Calculated density, lattice parameter a and band gap for crystals of space group P-43m that contain nitrogen

Below are 13 crystals of space group P-43m that contain nitrogen. For each one, the table shows the density, lattice parameter a and band gap that come out of our PBEsol calculations in the unnamed code.

| crystal | density (g/cm³) | a (Å) | band gap (eV) |
|---|---|---|---|
| GaAl3N4 | 4.01 | 4.41 | 3.3 |
| Ga4PN3 | 5.47 | 4.74 | 0.0 |
| ScAl3N4 | 3.32 | 4.50 | 3.2 |
| Al4PN3 | 2.98 | 4.66 | 0.0 |
| ScGa3N4 | 5.33 | 4.59 | 2.3 |
| Zn3GaN4 | 5.81 | 4.51 | 0.0 |
| Ga4Sb3N | 5.87 | 5.71 | 0.0 |
| AlIn3N4 | 6.31 | 4.83 | 0.5 |
| Sc3AlN4 | 3.42 | 4.73 | 2.5 |
| Fe4N | 7.54 | 3.74 | 0.0 |
| ZnGa3N4 | 5.99 | 4.51 | 0.0 |
| GaIn3N4 | 6.79 | 4.86 | 0.0 |
| ScIn3N4 | 6.11 | 4.95 | 1.1 |

Of all these crystals, Fe4N shows the smallest lattice parameter a at 3.74 Å, while Ga4Sb3N reaches 5.71 Å, the largest lattice parameter a here. Sorting by lattice parameter a doesn't sort the crystals by density in any clear way. Compare ScAl3N4 and ZnGa3N4. Their lattice parameter a is nearly equal (4.50 Å and 4.51 Å), while their density is clearly apart (3.32 g/cm³ and 5.99 g/cm³). ScAl3N4 4.50 Å, ScGa3N4 4.59 Å, ScIn3N4 4.95 Å: we swap one element for the next one down its group, and the lattice parameter a goes up at every step. PBEsol tends to give band gaps that are smaller than measured.